A table of density, formation energy and mean nearest-neighbour distance for crystals of space group P-6m2 that contain germanium

The table below lists the density, formation energy and mean nearest-neighbour distance of 12 crystals of space group P-6m2 that contain germanium, all calculated with PBEsol in the unnamed plane-wave code.

| crystal | density (g/cm³) | formation energy (eV/atom) | mean nearest-neighbour distance (Å) |
|---|---|---|---|
| SrGeSn | 5.414 | -0.4587 | 2.98 |
| BaAlGe | 4.773 | -0.5057 | 2.86 |
| SrAlGe | 4.199 | -0.4957 | 2.78 |
| CaAlGe | 3.479 | -0.4691 | 2.71 |
| Nb2GeSn | 6.159 | 1.0409 | 2.55 |
| TaNbGe2 | 8.094 | 0.2895 | 2.53 |
| HfPd6Si3Ge3 | 9.264 | -0.4131 | 2.51 |
| ZrPd6Si3Ge3 | 8.524 | -0.4587 | 2.51 |
| ZrIr6Si3Ge3 | 13.043 | -0.3840 | 2.49 |
| Ni2Pd2SiGe | 9.305 | -0.3601 | 2.44 |
| ZrNi6Si3Ge3 | 7.561 | -0.5213 | 2.39 |
| Co4SiGe | 8.695 | -0.2981 | 2.30 |

A higher density mostly goes with a smaller mean nearest-neighbour distance in this table, although the trend is not strict. Not every crystal fits, though. HfPd6Si3Ge3 has a higher density than ZrNi6Si3Ge3 (9.264 g/cm³ against 7.561 g/cm³), yet a larger mean nearest-neighbour distance (2.51 Å against 2.39 Å). SrGeSn and CaAlGe also go against the trend: SrGeSn has the higher density (5.414 g/cm³ against 3.479 g/cm³), yet its mean nearest-neighbour distance of 2.98 Å is larger than the 2.71 Å of CaAlGe.

Not all of these crystals are known to be makeable. Calculations like these cannot show that, and some of the crystals exist only on paper.